Calculated substitution energy, change in volume per atom, distance to the site's neighbours and maximum atomic spin moment for mercury-doped crystals

The table lists substitution energy, change in volume per atom, distance to the site's neighbours and maximum atomic spin moment for 9 mercury-doped crystals, calculated with PBEsol in VASP.

```
crystal    crystal structure                                                               defect  substitution energy (eV)  change in volume (%)  mean distance to neighbours (Å)  max. spin moment of an atom (μB)
NaI                   I4/mmm  Hg-doped, −1.2% biaxial strain in the (001) plane, cell of 32 atoms                       2.9                 0.209                           3.2153                               0.3
ScIn3N4                Pm-3m                                           Hg-doped, cell of 32 atoms                       7.0                 1.348                           2.4267                               0.1
Ag2BrCl                 R-3m                                           Hg-doped, cell of 28 atoms                       0.5                 1.664                           2.9953                               0.3
ScAl2InS6                 R3                                           Hg-doped, cell of 40 atoms                       3.7                 1.774                           2.8449                               0.1
Al2GaN3                 P3m1                                           Hg-doped, cell of 48 atoms                       7.1                 2.116                           2.1861                               0.2
GaInO3                   R32                                           Hg-doped, cell of 40 atoms                       5.5                 2.495                           2.2740                               0.2
Sc4AlN5                 R-3m                                           Hg-doped, cell of 40 atoms                       6.7                 2.615                           2.2994                               0.1
NaF                rock salt                                           Hg-doped, cell of 32 atoms                       4.6                 4.065                           2.5048                               0.4
AlBiO3                   R3c                                           Hg-doped, cell of 40 atoms                       9.4                 4.676                           2.3187                               0.2
```

- A larger distance to the site's neighbours generally goes with a lower substitution energy in this set.
- Against this tendency, Hg-doped ScIn3N4 has a larger distance to the site's neighbours than Hg-doped GaInO3 (2.4267 Å against 2.2740 Å) and still a higher substitution energy (7.0 eV against 5.5 eV).
- The distance to the site's neighbours is largest for Hg-doped NaI, at 3.2153 Å, and smallest for Hg-doped Al2GaN3, at 2.1861 Å.

The defects carry no charge, and atoms added or removed are taken from or given to the pure elements.